**Results for films that contain calcium: ionisation energy, minimum direct gap and electron affinity**

We calculate the ionisation energy, minimum direct gap and electron affinity of 10 films that contain calcium with HSE06@PBE, using GPAW 26.7.0, and collect the values in the table below. A relaxation with r2SCAN precedes these calculations and supplies the crystal structures.

```
crystal	crystal structure	film	ionisation energy (eV)	minimum direct gap (eV)	electron affinity (eV)
CaZn2P2(10-11)	P-3m1	6.1 Å	5.33	1.756	3.58
SrCaZn4P4(010)	C2/m	4.0 Å	4.78	2.336	2.45
Ca3SeS2(11-20)	P-6m2	10.0 Å	5.02	3.018	2.06
SrCaOsH6(110)	F-43m	5.2 Å	4.64	3.158	1.48
Ca2TeSe(11-20)	R3m	9.5 Å	5.70	3.236	2.50
CaI2(001)	Pnnm	13.7 Å	6.75	4.783	1.96
CaH2(010)	Pnma	3.5 Å	6.18	5.035	1.32
CaClF(11-20)	P6_3/mmc	7.9 Å	8.21	6.901	1.31
CaCl2(010)	Pnnm	16.2 Å	8.82	6.911	1.98
CaZnF4(001)	I4_1/a	5.5 Å	10.17	7.550	2.64
```

The highest ionisation energy belongs to CaZnF4(001) (10.17 eV), the lowest to SrCaOsH6(110) (4.64 eV). The table shows a tendency for the ionisation energy to increase along with the minimum direct gap. Counter to this tendency, the ionisation energy of SrCaOsH6(110) (4.64 eV) is lower than that of CaZn2P2(10-11) (5.33 eV), even though the minimum direct gap of SrCaOsH6(110) is larger (3.158 eV vs 1.756 eV).